Point defects in crystals that contain aluminium compared by outward shift of the neighbours and density of states near the Fermi level

With PBEsol in Quantum ESPRESSO 7.5, we calculate the outward shift of the neighbours and density of states near the Fermi level of 8 point defects in crystals that contain aluminium and list them below.

\begin{tabular}{lrrrr}
\hline
crystal & crystal structure & defect & mean outward shift of neighbours (Å) & DOS within 0.4 eV of the Fermi level (states/eV per atom) \\
\hline
Ti4Nb3Al9 & P4/mmm & Nb vacancy (site 2 of 2), cell of 31 atoms & -0.04 & 0.7 \\
TiNb2AlC2 & P3m1 & Al vacancy (next to 6 Al, 3 Nb and 3 Ti), cell of 47 atoms & -0.01 & 0.4 \\
Ti3Al8Mo & Imm2 & Al vacancy (site 7 of 8), cell of 23 atoms & -0.01 & 0.6 \\
Al5W & P6\_322 & W vacancy, cell of 35 atoms & 0.00 & 0.3 \\
Al2FeB6 & C2/m & B vacancy (site 2 of 3), cell of 26 atoms & 0.01 & 0.3 \\
Al4CuRu & R-3m & Cu-on-Ru antisite, cell of 24 atoms & 0.02 & 0.4 \\
TiAlNi2 & Heusler & Ti vacancy, cell of 31 atoms & 0.03 & 0.8 \\
Sc3AlN & Pm-3m & N vacancy, cell of 39 atoms & 0.04 & 0.5 \\
\hline
\end{tabular}

Across the table, the density of states near the Fermi level and the outward shift of the neighbours vary without a clear pattern between them.